We calculate the surface energy and mean nearest-neighbour distance of 7 films with (001) faces with PBE in Quantum ESPRESSO and collect the values in the table below.

```
crystal      crystal structure    film  surface energy (J/m²)  mean nearest-neighbour distance (Å)
YInN2(001)            I4_1/amd   4.7 Å                  0.892                                2.273
Co3Se4(001)               C2/m  10.7 Å                  1.021                                2.312
ZrPtSi(001)               Pnma  15.2 Å                  2.318                                2.578
Ge(001)                  Pm-3m   8.1 Å                  0.417                                2.647
PdSbTe(001)              P2_13   6.6 Å                  0.429                                2.677
Ag(001)                    fcc   8.3 Å                  0.827                                2.904
In(001)                    bcc   9.5 Å                  0.362                                3.235
```

- A higher surface energy tends to go with a smaller mean nearest-neighbour distance.
- Compare ZrPtSi(001) with YInN2(001): ZrPtSi(001) has the higher surface energy (2.318 J/m² versus 0.892 J/m²) but the larger mean nearest-neighbour distance (2.578 Å versus 2.273 Å).
- Ag(001) and Ge(001) form one more exception. Ag(001) has the higher surface energy, 0.827 J/m² against 0.417 J/m², but the mean nearest-neighbour distance of Ag(001), at 2.904 Å, is larger than the 2.647 Å we find for Ge(001).
- The surface energy peaks at 2.318 J/m² for ZrPtSi(001) and bottoms out at 0.362 J/m² for In(001).